**Crystals that contain antimony: minimum direct gaps**

We calculated minimum direct gaps for 9 crystals that contain antimony. The runs used PBE0 in VASP. Results are in the table. Geometry relaxation was done with a different method, r2SCAN, before these calculations. Mean atomic mass is included for reference. It is derived from the formula alone.

```
crystal             minimum direct gap (eV)  mean atomic mass (u)
Ca2AuSb (Heusler)                     1.194                   100
AlIn5SbAs5 (Pm)                       1.192                    91
AlIn4Sb3P2 (Imm2)                     1.194                    91
AlInSbAs (P3m1)                       0.842                    85
Ga2SbAs (P-4m2)                       1.307                    84
Al4InSb5 (R3m)                        2.188                    83
AlGa3Sb2As2 (Pmm2)                    1.680                    79
Na4HgSb2 (R-3m)                       2.109                    77
AgSbS2 (C2/c)                         2.966                    73
```

In most cases, a larger minimum direct gap goes with a lower mean atomic mass. Ca2AuSb and AlInSbAs go against this. Ca2AuSb has the larger minimum direct gap (1.194 eV against 0.842 eV), yet its mean atomic mass is higher: 100 u against 85 u. Grouped by whether they contain arsenic: mean minimum direct gap is 1.255 eV for the 4 that do and 1.930 eV for those that do not. The minimum direct gap of AgSbS2 is the largest in the set (2.966 eV). The minimum direct gap of AlInSbAs is the smallest (0.842 eV). Caveat: a calculated result does not mean the crystal can be made. Some of these crystals exist only on paper.